The table below lists the density and volume per atom of 14 crystals of two elements, calculated with r2SCAN in VASP. Unlike the other columns, the mean atomic mass is determined by the formula alone and is not a result of the calculations.

| crystal | structure | density (g/cm³) | volume per atom (Å³) | mean atomic mass (u) |
|---|---|---|---|---|
| CoIr | WC type | 16.14 | 12.9 | 125.58 |
| Au2Bi | cubic Laves | 15.47 | 21.6 | 200.97 |
| Ta2Si | I4/mcm | 13.46 | 16.0 | 129.99 |
| Ni3Ge | Cu3Au type | 9.36 | 11.0 | 62.18 |
| WSe2 | P6_3/mmc | 8.69 | 21.8 | 113.93 |
| InSb3 | Fm-3m | 7.45 | 26.8 | 120.03 |
| MnSn3 | Fm-3m | 6.91 | 24.7 | 102.77 |
| MoS | rock salt | 6.62 | 16.1 | 64.00 |
| GaAs | zinc blende | 5.28 | 22.8 | 72.32 |
| Ge2P3 | P-3m1 | 4.71 | 16.8 | 47.64 |
| MnO | zinc blende | 4.33 | 13.6 | 35.47 |
| CaSe | rock salt | 3.77 | 26.2 | 59.52 |
| AlP | P6_3/mmc | 2.46 | 19.6 | 28.98 |
| Cs4Zn | Pm-3m | 2.17 | 91.3 | 119.40 |

In general, a higher mean atomic mass is accompanied by a higher density. An exception is Cs4Zn: its mean atomic mass (119.40 u) is higher than that of Ni3Ge (62.18 u), yet its density (2.17 g/cm³) is lower than that of Ni3Ge (9.36 g/cm³). The lower density of Cs4Zn relative to Ni3Ge, despite its heavier atoms, follows from its larger volume per atom: 91.3 Å³ for Cs4Zn and 11.0 Å³ for Ni3Ge. Density being the ratio of mean atomic mass to volume per atom, no further explanation is needed. Of all entries, CoIr shows the highest density, 16.14 g/cm³, and Cs4Zn the lowest, 2.17 g/cm³.